For 16 crystals that contain molybdenum, the table gives mean nearest-neighbour distances as calculated with LDA in CP2K. Mean atomic masses are taken from the formula and are not results of the calculations.

\begin{tabular}{lrrr}
\hline
crystal & structure & mean nearest-neighbour distance (Å) & mean atomic mass (u) \\
\hline
ZrTi2MoSi4 & Pm & 2.47 & 49.4 \\
Mo3SnTe8 & Pmm2 & 2.76 & 118.9 \\
TiMoTe2Se2 & Pm & 2.58 & 92.8 \\
Mo2C & Pbcn & 2.08 & 68.0 \\
MoTeS & Cm & 2.49 & 85.2 \\
MoAsI & Pnma & 2.60 & 99.3 \\
Mo2Te3Se & P3m1 & 2.65 & 108.9 \\
Co3MoSi3Ge & R3 & 2.30 & 53.7 \\
Mo2Se3S & Imm2 & 2.47 & 76.8 \\
MoN & WC type & 2.16 & 55.0 \\
Mo2TeS3 & P-3m1 & 2.45 & 69.3 \\
TiMoN2 & P-6m2 & 2.13 & 43.0 \\
Mo2Te3Se & P2\_1/m & 2.61 & 108.9 \\
Mo2AsP & Pmc2\_1 & 2.47 & 74.4 \\
ZrMoPBr & Pmm2 & 2.55 & 74.5 \\
MoTeSe & P6\_3mc & 2.58 & 100.8 \\
\hline
\end{tabular}

- The mean nearest-neighbour distance is largest for Mo3SnTe8 (2.76 Å) and smallest for Mo2C (2.08 Å).
- The mean atomic mass and the mean nearest-neighbour distance tend to rise together: a crystal whose mean atomic mass is higher usually has a larger mean nearest-neighbour distance.
- Mo2C runs against this: its mean atomic mass is higher than that of ZrTi2MoSi4 (68.0 u against 49.4 u), yet its mean nearest-neighbour distance, 2.08 Å, is smaller than the 2.47 Å of ZrTi2MoSi4.